Below are 12 crystals that contain tantalum with their Young's modulus and maximum zone-centre phonon frequency without LO shift. We computed them with PET-OMat-S, using UPET 0.3.1.

```
crystal             Young's modulus (GPa)  max. phonon at Γ, no LO shift (cm⁻¹)
TaB2 (P6/mmm)                         489                                775.49
HfTa2C3 (Immm)                        467                                636.63
Ta2VCN2 (Amm2)                        401                                724.40
Ta3NbP4 (Pmm2)                        307                                410.71
TiTa3N2 (P3m1)                        240                                561.53
HfTiTa2O8 (Cmm2)                      227                                697.05
Hf6TaB7 (C2/m)                        206                                569.78
Sc2Ta2Al3 (P6/mmm)                    191                                447.36
TaNbAl10 (P312)                       186                                347.19
Ta2B (Pbcn)                           158                                706.31
Hf2TaNbGe4 (Pmmm)                     108                                250.87
Hf6TaSi7 (C2/m)                       108                                354.17
```

- The maximum zone-centre phonon frequency without LO shift is highest for TaB2, with 775.49 cm⁻¹, and lowest for Hf2TaNbGe4, with 250.87 cm⁻¹.
- A higher maximum zone-centre phonon frequency without LO shift tends to go with a higher Young's modulus.
- Not all crystals follow this. Ta2B has a higher maximum zone-centre phonon frequency without LO shift than Ta3NbP4, 706.31 cm⁻¹ against 410.71 cm⁻¹. Its Young's modulus, 158 GPa, is still lower than the 307 GPa of Ta3NbP4.
- The mean maximum zone-centre phonon frequency without LO shift is 336.26 cm⁻¹ for the 3 crystals that contain niobium and 608.08 cm⁻¹ for the rest.